Using UPET 0.3.1 with PET-OMat-S+D3(BJ), the maximum shift of a host atom and defect formation energy were calculated for 14 point defects in crystals that contain nitrogen. The table shows the results.

```
crystal     crystal structure                                               defect  max. shift of a host atom (Å)  defect formation energy (eV)
Al3InN4                 P-43m                     N interstitial, cell of 33 atoms                           0.70                          3.66
ScAlN2                 P4/mmm                     N interstitial, cell of 33 atoms                           0.68                          1.32
TiSiN2O                    Cc  N vacancy (next to 2 Si and 1 Ti), cell of 29 atoms                           0.57                          4.00
Ge3Sn3N8                   Pm           Sn vacancy (site 1 of 3), cell of 27 atoms                           0.37                          8.04
Ga5In3N8                 P3m1           Ga vacancy (site 1 of 5), cell of 47 atoms                           0.35                          6.94
Sc5In2N7                 C2/m     In-on-N antisite (site 2 of 4), cell of 28 atoms                           0.29                          9.78
Si3Ge3N8                   Pm           Si vacancy (site 2 of 3), cell of 41 atoms                           0.24                         11.48
ScAl2In3N6                 Cm    Al-on-In antisite (site 3 of 3), cell of 36 atoms                           0.23                         -2.48
Si9Ge3N16                  P1           N vacancy (site 5 of 16), cell of 27 atoms                           0.14                          4.25
Zn3SiGe2N6               C2/m           Zn vacancy (site 2 of 2), cell of 35 atoms                           0.13                          1.89
Si2GeN4                  Imma  N vacancy (next to 1 Ge and 3 Si), cell of 27 atoms                           0.13                          3.83
YScAlN3                  P3m1                          Y vacancy, cell of 23 atoms                           0.12                          7.94
Sc2AlInN4                P2/m    Al-on-Sc antisite (site 2 of 2), cell of 32 atoms                           0.10                          1.62
Sc3InN4                 Pm-3m                  In-on-Sc antisite, cell of 32 atoms                           0.08                          4.51
```

Sorting by maximum shift of a host atom does not bring the defect formation energy into any recognisable order for this set. Looking at the maximum shift of a host atom column, the largest value belongs to the N interstitial in Al3InN4 (0.70 Å) and the smallest to the In-on-Sc antisite in Sc3InN4 (0.08 Å). All defects here are neutral. Their energies refer to atoms exchanged with the pure elements.